**Values of band gap, electron affinity and ionisation energy for films with (100) faces**

Listed here are the band gap, electron affinity and ionisation energy of 14 films with (100) faces. Each value was computed with HSE06 in VASP. The geometries come from an earlier relaxation with r2SCAN.

| crystal | crystal structure | film | band gap (eV) | electron affinity (eV) | ionisation energy (eV) |
|---|---|---|---|---|---|
| In3As2P(100) | Imm2 | 6.4 Å | 1.1 | 4.3 | 5.40 |
| In3SbAsP(100) | Imm2 | 8.7 Å | 1.3 | 3.8 | 5.07 |
| YSc4N5(100) | I4/m | 10.8 Å | 1.3 | 2.7 | 4.00 |
| GaTlSe2(100) | I4/mcm | 4.0 Å | 1.5 | 4.6 | 6.08 |
| YScN2(100) | P4/nmm | 10.1 Å | 1.5 | 2.0 | 3.56 |
| In3SbAs2(100) | I-4m2 | 4.4 Å | 1.8 | 3.5 | 5.22 |
| Al5As3P2(100) | I-4m2 | 7.9 Å | 1.9 | 4.0 | 5.95 |
| SnPb2Se3(100) | Immm | 4.3 Å | 2.0 | 3.1 | 5.10 |
| Zn2AgBO4(100) | I-42m | 9.5 Å | 2.1 | 5.1 | 7.28 |
| Al2InSbAs2(100) | Imm2 | 4.2 Å | 2.2 | 3.4 | 5.59 |
| AlInP2(100) | Pmn2_1 | 4.0 Å | 2.9 | 3.4 | 6.25 |
| ThSO(100) | P4/nmm | 7.9 Å | 3.2 | 2.3 | 5.56 |
| SrCaTi2O6(100) | I-42m | 10.8 Å | 4.0 | 3.2 | 7.23 |
| WO3(100) | P4/ncc | 5.2 Å | 4.3 | 5.2 | 9.49 |

The ionisation energy is highest for WO3(100) (9.49 eV) and lowest for YScN2(100) (3.56 eV). The ionisation energy and the band gap tend to go together. A higher ionisation energy usually comes with a larger band gap. Compare In3As2P(100) and YScN2(100). The ionisation energy is higher for In3As2P(100) (5.40 eV) than for YScN2(100) (3.56 eV). The band gap is smaller for In3As2P(100) (1.1 eV) than for YScN2(100) (1.5 eV). GaTlSe2(100) against SnPb2Se3(100) is a further exception. For GaTlSe2(100) the ionisation energy is 6.08 eV, for SnPb2Se3(100) it is 5.10 eV, so GaTlSe2(100) has the higher ionisation energy. The band gap of GaTlSe2(100) is 1.5 eV, which is smaller than 2.0 eV.